## Computed bulk modulus, formation energy and transverse speed of sound for a set of crystals that contain gallium

This table gives calculated bulk modulus, formation energy and transverse speed of sound for 8 crystals that contain gallium. The method is PET-MAD-S 1.6, and the program is UPET 0.3.1.

| crystal | structure | bulk modulus (GPa) | formation energy (eV/atom) | transverse speed of sound (km/s) |
|---|---|---|---|---|
| GaInSb2 | F-43m | 43.94 | −0.214 | 2.06 |
| AlGaIn2Sb4 | R3m | 45.08 | −0.225 | 2.09 |
| Mg2GaAgSe4 | Pmn2_1 | 49.61 | −0.998 | 2.00 |
| Al3GaSb3P | Cm | 55.80 | −0.309 | 2.73 |
| Al5GaAs6 | P31m | 68.28 | −0.576 | 3.17 |
| Al7Ga2As6P3 | Cm | 70.52 | −0.605 | 3.40 |
| YGa2 | P6/mmm | 74.65 | −0.777 | 2.75 |
| Ga2InAsN2 | Cm | 118.26 | −0.261 | 3.03 |

The transverse speed of sound ranges from 2.00 km/s for Mg2GaAgSe4 to 3.40 km/s for Al7Ga2As6P3. As a rule, though not without exceptions, a higher transverse speed of sound goes with a higher bulk modulus in this table.

The tendency does not hold for Al5GaAs6 and YGa2. The transverse speed of sound of Al5GaAs6 is higher (3.17 km/s against 2.75 km/s), but its bulk modulus is lower (68.28 GPa against 74.65 GPa). For the transverse speed of sound, the mean is 3.20 km/s over the 3 crystals that contain arsenic and 2.33 km/s over all others.